Below are 8 crystals that contain tantalum with their degree of spin polarisation near the Fermi level and net spin moment per atom. Each value was computed in SIESTA 5.4.2 at the LDA level. Before these calculations, the geometries were relaxed with PBEsol.

| crystal | degree of spin polarisation (%) | net moment per atom (μB) |
|---|---|---|
| TaNb2CrN4 (R-3m) | 6.8 | 0.3 |
| TaCo6SiGe (P-6) | 10.2 | 0.2 |
| SrCaTaRuO6 (F-43m) | 14.4 | 0.0 |
| TaNbCrN3 (P3m1) | 16.8 | 0.3 |
| Ta4VN5 (I4/m) | 27.8 | 0.1 |
| TaCrN2 (Cm) | 34.8 | 0.4 |
| TaFePb2O6 (P4/mmm) | 50.8 | 0.4 |
| TaCoNiRu (F-43m) | 77.6 | 0.5 |

Top of the range in degree of spin polarisation near the Fermi level: TaCoNiRu, 77.6 %. Bottom: TaNb2CrN4, 6.8 %. A larger net spin moment per atom usually goes with a higher degree of spin polarisation near the Fermi level in this table. Not all pairs follow the trend. TaNb2CrN4 has a larger net spin moment per atom than Ta4VN5 (0.3 μB vs. 0.1 μB). Its degree of spin polarisation near the Fermi level is lower, though: 6.8 % vs. 27.8 %.